Crystals with the rock-salt structure that contain chlorine, calculated band gaps

This table holds calculated band gaps for 7 crystals with the rock-salt structure that contain chlorine. The method was HSE06@PBE, and the program was GPAW 26.7.0. Structures come from an earlier relaxation with PBEsol. The mean atomic mass was not computed in these runs. It is set by the composition.

```
crystal  mean atomic mass (u)  band gap (eV)
AgCl                     71.7          2.344
TlCl                    119.9          2.853
CsCl                     84.2          6.266
RbCl                     60.5          6.333
NaCl                     29.2          6.494
KCl                      37.3          6.524
LiCl                     21.2          7.877
```

The band gap is largest for LiCl and smallest for AgCl. The two values are 7.877 eV and 2.344 eV. A larger band gap usually goes with a lower mean atomic mass in this table. Compare TlCl and AgCl. TlCl has the larger band gap, 2.853 eV against 2.344 eV. Its mean atomic mass, 119.9 u, is still higher than the 71.7 u of AgCl.